This table collects the density and lattice parameter a of 14 crystals of space group P-62m. The values come from AM05 calculations carried out in VASP.

```
crystal      density (g/cm³)  a (Å)
Pd2Si                   9.67   6.47
Li18SbAs5               2.59   7.64
HfMoSi                 10.43   6.99
TaAs                   10.90   6.43
Pd2Ge                  10.78   6.72
ZrTi5O6                 5.65   5.01
Pt2Si                  16.24   6.48
Ca3Ag3AsP2              5.45   6.98
Cu2Si                   7.21   6.87
Sc3Al3Ga2Ir             5.85   6.62
NbMoSi                  7.98   6.88
Al2Pd                   5.97   7.21
Ni2Si                   7.58   6.38
Ti3Co3Si2Ge             6.47   5.97
```

The data give no clear trend of density with lattice parameter a. The highest density in the table belongs to Pt2Si (16.24 g/cm³), the lowest to Li18SbAs5 (2.59 g/cm³). The lattice parameter a hardly separates Pd2Si (6.47 Å) from Pt2Si (6.48 Å). Their densities, 9.67 g/cm³ and 16.24 g/cm³, differ distinctly. The series Ni2Si 7.58 g/cm³, Pd2Si 9.67 g/cm³, Pt2Si 16.24 g/cm³ shows a steady rise in density down the group. Calculations of this kind do not show whether all of these crystals can be made. Some exist only on paper.